This exercise uses calculated data for 6 crystals of space group P6_3mc that contain gold. The table gives formation energy, bulk modulus and lattice parameter a, obtained with PBEsol in the unnamed code.

| crystal | formation energy (eV/atom) | bulk modulus (GPa) | a (Å) |
|---|---|---|---|
| ScAlAu | −0.774 | 106 | 4.42 |
| ScAuC | 0.077 | 133 | 3.77 |
| LaAuPb | −0.728 | 71 | 4.84 |
| MgAuSn | −0.363 | 66 | 4.43 |
| ScGaAu | −0.782 | 106 | 4.38 |
| LaAuSi | −0.879 | 95 | 4.34 |

There is a general trend between the bulk modulus and the lattice parameter a. It is not strict, but a higher bulk modulus mostly means a smaller lattice parameter a. ScAlAu and LaAuSi run against this tendency. Although ScAlAu has the higher bulk modulus (106 GPa, compared with 95 GPa for LaAuSi), its lattice parameter a of 4.42 Å is larger than the 4.34 Å of LaAuSi. For LaAuPb the lattice parameter a is 4.84 Å, the largest value in the table. For ScAuC it is 3.77 Å, the smallest value.